# Table of band gaps for crystals that contain potassium

For 8 crystals that contain potassium I have put together the band gaps below. None of these numbers are measured. They come from PBEsol calculations run in VASP. The crystal structures themselves had been relaxed beforehand with a different method, PBE. Unlike the other columns, the mean atomic mass is simply worked out from the formula and is not a computed result.

```
crystal     structure  mean atomic mass (u)  band gap (eV)
K2Ge2CS          P3m1                    45           0.00
K2NaAlAs2        Ibam                    46           0.95
K2OsI5Br         I4mm                   109           0.00
KScTi2O6       P4/mmm                    28           1.31
KHf2AlO6        Fm-3m                    52           0.00
K2Ag2GeSe4       Fddd                    76           1.03
K2OsBrCl5        I4mm                    58           0.00
K2GeAs2          Ibam                    60           0.78
```

There is no clear pattern linking the mean atomic mass to the band gap in these data.

With PBEsol, calculated band gaps are usually smaller than measured ones. Keep in mind that calculations like these don't tell us whether all of these crystals can actually be made. Some of them exist only on paper.